The following table collects the interlayer binding energy, mean nearest-neighbour distance, layer spacing and minimum direct gap for 10 sheets that contain sulfur. Every entry comes from a calculation with PBE+D3(BJ) in GPAW 26.7.0.

| crystal | form | binding energy of the two layers (J/m²) | mean nearest-neighbour distance (Å) | layer spacing (Å) | minimum direct gap (eV) |
|---|---|---|---|---|---|
| HfS2 | turned 180°, S over Hf | 0.3513 | 2.544 | 5.870 | 2.0 |
| SiSeS | turned 180°, Se over Si | 0.3386 | 2.375 | 5.941 | 1.1 |
| MoS2 | parallel, S over a hollow | 0.5032 | 2.401 | 6.024 | 1.7 |
| WS2 | turned 180°, S over a hollow | 0.4877 | 2.409 | 6.145 | 1.9 |
| WSeS | turned 180°, Se over W | 0.5525 | 2.454 | 6.246 | 1.2 |
| ZrS2 | turned 180°, S over S | 0.2689 | 2.557 | 6.269 | 1.6 |
| In2SeS | turned 180°, Se over a hollow | 0.2965 | 2.594 | 8.152 | 1.2 |
| Ga2SeS | parallel, Se over S | 0.1915 | 2.419 | 8.486 | 1.9 |
| Al2SeS | turned 180°, Se over S | 0.1904 | 2.385 | 8.579 | 2.5 |
| AlInCdS4 | parallel, S over a deeper S | 0.2768 | 2.376 | 12.495 | 0.9 |

The mean nearest-neighbour distance and the minimum direct gap do not seem to follow each other here in any clear way.